For 17 crystals that contain tungsten, the elastic constant C44, c-axis thermal expansion coefficient at 300 K, minimum optical phonon frequency and entropy at 298 K were calculated at the PET-OMAD-S level using UPET 0.3.1. The results are collected in the following table.

```
crystal  structure  C44 (GPa)  c-axis thermal expansion coefficient at 300 K (×10⁻⁶/K)  min. optical phonon at Γ (cm⁻¹)  entropy at 298 K (J/(K·mol of atoms))
CuW         P4/nmm       70.8                                                    13.08                               92                                  35.09
Al5W        P6_322      107.2                                                     7.87                              114                                  23.90
WMo         P4/nmm       99.2                                                     5.26                              132                                  31.19
WMo3        P4/mmm       86.7                                                     5.44                              132                                  30.07
NbWSi4      P4/mmm      150.1                                                     7.90                              142                                  22.62
TaW2Mo      P4/mmm       89.2                                                     6.01                              142                                  32.96
W2Mo        I4/mmm      108.5                                                     5.35                              144                                  32.04
NbW2        I4/mmm       89.9                                                     4.52                              148                                  32.48
WMo2        I4/mmm       91.6                                                     5.46                              156                                  30.41
WMoC2        P-3m1      295.4                                                     2.21                              166                                  17.11
VWSi4       P4/mmm      171.0                                                     7.32                              173                                  20.68
WSiGe         I4mm      151.7                                                     8.13                              184                                  26.46
VWN2         P-6m2      184.4                                                     6.58                              210                                  15.98
WSi2        I4/mmm      168.1                                                     6.88                              258                                  22.12
WSi        WC type      194.5                                                   -13.89                              350                                  25.93
WN         WC type       79.7                                                    -1.81                              465                                  23.03
WC         WC type      271.4                                                     3.37                              627                                  16.12
```

Of all entries, CuW has the highest entropy at 298 K (35.09 J/(K·mol of atoms)) and VWN2 the lowest (15.98 J/(K·mol of atoms)). Crystals with a higher entropy at 298 K tend to have a lower elastic constant C44. The trend does not hold for every pair. W2Mo has the higher entropy at 298 K (32.04 J/(K·mol of atoms) against 23.03 J/(K·mol of atoms)), yet its elastic constant C44 is higher than that of WN (108.5 GPa against 79.7 GPa).